The table below lists the minimum optical phonon frequency and volume per atom of 17 crystals that contain aluminium, calculated with MEAM in LAMMPS 22 Jul 2025. The mean atomic mass in the table is not a result of the calculations. It follows directly from the formula.

```json
[
  {"crystal": "MgAl2", "structure": "cubic Laves", "min. optical phonon at Γ (cm⁻¹)": 128, "volume per atom (Å³)": 18.970, "mean atomic mass (u)": 26.1},
  {"crystal": "MgAl3", "structure": "Cmmm", "min. optical phonon at Γ (cm⁻¹)": 134, "volume per atom (Å³)": 18.157, "mean atomic mass (u)": 26.3},
  {"crystal": "Al2Pt", "structure": "antifluorite", "min. optical phonon at Γ (cm⁻¹)": 347, "volume per atom (Å³)": 17.620, "mean atomic mass (u)": 83.0},
  {"crystal": "MgAl7", "structure": "R-3m", "min. optical phonon at Γ (cm⁻¹)": 59, "volume per atom (Å³)": 17.300, "mean atomic mass (u)": 26.6},
  {"crystal": "Ti3Al", "structure": "P6_3/mmc", "min. optical phonon at Γ (cm⁻¹)": 130, "volume per atom (Å³)": 16.976, "mean atomic mass (u)": 42.6},
  {"crystal": "TiAl", "structure": "P4/nmm", "min. optical phonon at Γ (cm⁻¹)": 89, "volume per atom (Å³)": 16.840, "mean atomic mass (u)": 37.4},
  {"crystal": "TiAl", "structure": "WC type", "min. optical phonon at Γ (cm⁻¹)": 232, "volume per atom (Å³)": 16.766, "mean atomic mass (u)": 37.4},
  {"crystal": "TiAl2", "structure": "Cmmm", "min. optical phonon at Γ (cm⁻¹)": 181, "volume per atom (Å³)": 16.480, "mean atomic mass (u)": 33.9},
  {"crystal": "TiAl3", "structure": "Cu3Au type", "min. optical phonon at Γ (cm⁻¹)": 224, "volume per atom (Å³)": 16.412, "mean atomic mass (u)": 32.2},
  {"crystal": "Al6Co", "structure": "Immm", "min. optical phonon at Γ (cm⁻¹)": 103, "volume per atom (Å³)": 15.069, "mean atomic mass (u)": 31.5},
  {"crystal": "Al4Co", "structure": "R-3m", "min. optical phonon at Γ (cm⁻¹)": 104, "volume per atom (Å³)": 15.018, "mean atomic mass (u)": 33.4},
  {"crystal": "Al3Co", "structure": "P4/mmm", "min. optical phonon at Γ (cm⁻¹)": 128, "volume per atom (Å³)": 14.093, "mean atomic mass (u)": 35.0},
  {"crystal": "Al2Ni", "structure": "CdI2 type", "min. optical phonon at Γ (cm⁻¹)": 205, "volume per atom (Å³)": 14.065, "mean atomic mass (u)": 37.6},
  {"crystal": "Ti3Al2Ni3", "structure": "Pm", "min. optical phonon at Γ (cm⁻¹)": 98, "volume per atom (Å³)": 13.836, "mean atomic mass (u)": 46.7},
  {"crystal": "AlFe3", "structure": "Fm-3m", "min. optical phonon at Γ (cm⁻¹)": 232, "volume per atom (Å³)": 11.932, "mean atomic mass (u)": 48.6},
  {"crystal": "Al7Co2Ni5", "structure": "P2/m", "min. optical phonon at Γ (cm⁻¹)": 111, "volume per atom (Å³)": 11.918, "mean atomic mass (u)": 42.9},
  {"crystal": "Al5Co4Ni", "structure": "P4/m", "min. optical phonon at Γ (cm⁻¹)": 96, "volume per atom (Å³)": 11.757, "mean atomic mass (u)": 42.9}
]
```

The mean atomic mass does not follow the minimum optical phonon frequency in any obvious pattern here.